Calculated values of maximum zone-centre phonon frequency without LO shift, minimum optical phonon frequency and density for 19 crystals that contain oxygen follow. Method: PET-OMat-S. Program: UPET.

```
crystal             structure  max. phonon at Γ, no LO shift (cm⁻¹)  min. optical phonon at Γ (cm⁻¹)  density (g/cm³)
Hf2SiSnO8                  Pm                                839.70                             −139              7.6
ZrHfSn2O8                Pmmm                                753.35                               18              6.9
Ba2TiSnO6              P4/mmm                                689.25                             −312              6.4
BaIrO3       cubic perovskite                                501.47                               76              9.2
Ba2HfVO6               P4/mmm                                709.89                             −372              7.2
NaYVO4                   I4mm                                675.73                              −83              4.4
Li12Ga4SO11              Amm2                                675.03                              −70              3.0
V2MnAuO7                   C2                                829.69                               82              5.1
GeSnO3       cubic perovskite                                714.41                             −234              5.9
PtO2                     Pnnm                                660.10                              171             11.4
BaCdSeO                  Cmcm                                521.49                              −82              5.9
Ga2NiO4                I4/mmm                                747.23                             −289              5.7
SrCaFePbO6              F-43m                                616.69                             −205              6.0
YMg2VO6                    Cc                                802.56                               17              3.7
NbMo3O8                  P2/m                                664.63                             −554              5.7
ZrHfO4                  P-4m2                                640.01                               73              8.1
CaTiO3       cubic perovskite                                558.80                             −145              3.8
Ti3NbO8                  Immm                                682.94                               74              4.5
Cr3SiO8                  Pmmm                                742.84                              132              4.5
```

The highest density belongs to PtO2 (11.4 g/cm³), the lowest density to Li12Ga4SO11 (3.0 g/cm³). No clear link between density and maximum zone-centre phonon frequency without LO shift appears here.

In the phonon frequency table, a negative value stands for an imaginary frequency, which indicates that the structure is unstable in this form.